Summary of shear modulus, elastic constant C12, elastic constant C44 and elastic constant C33 across crystals that contain gallium

This table holds shear modulus, elastic constant C12, elastic constant C44 and elastic constant C33 of 9 crystals that contain gallium, each computed with PET-OMat-S using UPET.

```
crystal	shear modulus (GPa)	C12 (GPa)	C44 (GPa)	C33 (GPa)
ZnGa6SiN8 (P-42m)	106.07	125.52	143.7	252.7
GaAlN2 (P3m1)	117.50	110.61	100.9	363.1
GaCoAgAu (P4mm)	28.22	93.21	44.2	127.7
Ti2GaFe3 (P6_3/mmc)	68.72	89.45	42.9	281.7
Ga5As4N (R3m)	31.50	56.65	33.3	147.4
GaIn7Sb7As (R3m)	17.11	28.52	14.7	75.5
Ga2InBiAs2 (P3m1)	17.42	26.87	18.7	85.6
Ga3InBBi5 (R3m)	16.34	25.08	15.6	72.2
GaInBi2 (P3m1)	15.13	24.56	12.9	62.5
```

The elastic constant C33 is highest for GaAlN2 and lowest for GaInBi2, at 363.1 GPa and 62.5 GPa. Crystals with a higher shear modulus mostly have a higher elastic constant C33. ZnGa6SiN8 and Ti2GaFe3 run against this: ZnGa6SiN8 has the higher shear modulus (106.07 GPa against 68.72 GPa), yet its elastic constant C33 is lower, 252.7 GPa against 281.7 GPa. Mean elastic constant C33: 74.0 GPa for the 4 crystals that contain indium, 234.5 GPa for the rest. Calculations like these leave open whether each crystal can be made. A few have never existed outside of paper.